# Crystals that contain mercury: calculated elastic constant C11 and Poisson's ratio

The table below lists the elastic constant C11 and Poisson's ratio of 8 crystals that contain mercury, which I calculated with PET-OMat-S in UPET.

```
crystal             C11 (GPa)  Poisson's ratio
MgCdHgTe3 (P3m1)           56           0.3342
Hg2Pd (P4/mmm)             98           0.3550
LiNdMgHg (F-43m)           44           0.3866
Hg5TeS4 (I-4m2)            71           0.3731
ZnHgSe2 (P6_3mc)           71           0.3221
MgHgSe2 (P3m1)             65           0.3449
Mn4Hg2SeS5 (P3m1)          75           0.3665
GaAgHg2Te4 (I-42m)         48           0.3172
```

I see no clear relation between elastic constant C11 and Poisson's ratio in this table.